# Calculated formation energy and mean nearest-neighbour distance of crystals that contain germanium

For 11 crystals that contain germanium, the formation energy and mean nearest-neighbour distance were calculated with PBEsol, using VASP 6.6.1. The results are given in the following table. The mean atomic mass given in the table was not a result of the calculations but followed directly from the chemical formula.

```
crystal     structure  formation energy (eV/atom)  mean atomic mass (u)  mean nearest-neighbour distance (Å)
NbSi2GeO8          Pm                     −2.4863                  29.1                                 1.83
CoNi3Ge4           Pm                     −0.3655                  65.7                                 2.32
ZrGe2            Cmcm                     −0.6979                  78.8                                 2.67
Ge3Sn          P6_3mc                      0.0560                  84.1                                 2.51
SrZrZn6Ge3        P-6                     −0.2861                  71.7                                 2.60
SiGeO4         C222_1                     −2.2725                  27.5                                 1.65
CaZnGeSb2       P-6m2                     −0.2291                  84.3                                 2.77
GeSn4Te4Se        R3m                     −0.2715                 113.7                                 2.99
EuIn2Ge2         P4mm                     −0.1794                 105.4                                 2.84
CoNiSi2Ge2       P4mm                     −0.3793                  53.2                                 2.35
Au4SiGeSb4       Amm2                      0.1453                 137.6                                 2.60
```

The formation energy ranged from −2.4863 eV/atom for NbSi2GeO8 to 0.1453 eV/atom for Au4SiGeSb4. A tendency was apparent for the mean atomic mass to be higher in crystals whose formation energy was higher.

An exception to this tendency was Ge3Sn: its formation energy was higher than that of GeSn4Te4Se (0.0560 eV/atom against −0.2715 eV/atom), yet its mean atomic mass was lower (84.1 u against 113.7 u). Separating the 4 crystals that contain silicon from the others gave a mean formation energy of −1.2482 eV/atom for the former and −0.2819 eV/atom for the latter.